## Density, volume per atom and formation energy for a set of crystals that contain iron

In this exercise we examine 12 crystals that contain iron. The table reports their density, volume per atom and formation energy, each calculated with LDA as implemented in CP2K.

| crystal | structure | density (g/cm³) | volume per atom (Å³) | formation energy (eV/atom) |
|---|---|---|---|---|
| FeTe2 | P-3m1 | 7.7 | 22.37 | -0.02 |
| FeTe2 | CdI2 type | 7.7 | 22.35 | -0.02 |
| FeTe2 | Pnnm | 8.4 | 20.48 | -0.16 |
| Fe2Te3Se | Pm | 8.2 | 19.32 | -0.19 |
| FeSe2 | P6_3/mmc | 6.6 | 17.89 | -0.24 |
| Fe2TeSe3 | Pm | 7.8 | 16.93 | -0.33 |
| FeTe | NiAs type | 9.2 | 16.61 | 0.18 |
| Fe2CoSn3 | Cmmm | 8.9 | 16.39 | 0.04 |
| FeNiSb | half-Heusler | 8.4 | 15.62 | 0.12 |
| FeNi2S4 | spinel | 5.2 | 13.74 | -0.62 |
| FeS2 | Pa-3 | 5.4 | 12.38 | -0.88 |
| FeB | Pnma | 7.3 | 7.54 | -0.44 |

Of the crystals in the table, FeTe has the highest density, at 9.2 g/cm³, and FeNi2S4 the lowest, at 5.2 g/cm³. A general tendency may be observed here: the higher the density, the higher, as a rule, the formation energy. Consider, as a counterexample, Fe2Te3Se and FeTe2 (P-3m1). The density is 8.2 g/cm³ for Fe2Te3Se and 7.7 g/cm³ for FeTe2 (P-3m1), whereas the formation energy is -0.19 eV/atom and -0.02 eV/atom, so the formation energy of Fe2Te3Se is lower despite its higher density. Grouping the table, we obtain a mean density of 8.2 g/cm³ for the 6 crystals that contain tellurium and of 7.0 g/cm³ for all others. Volumes calculated with LDA tend to be slightly smaller than measured ones, so the densities are slightly too high.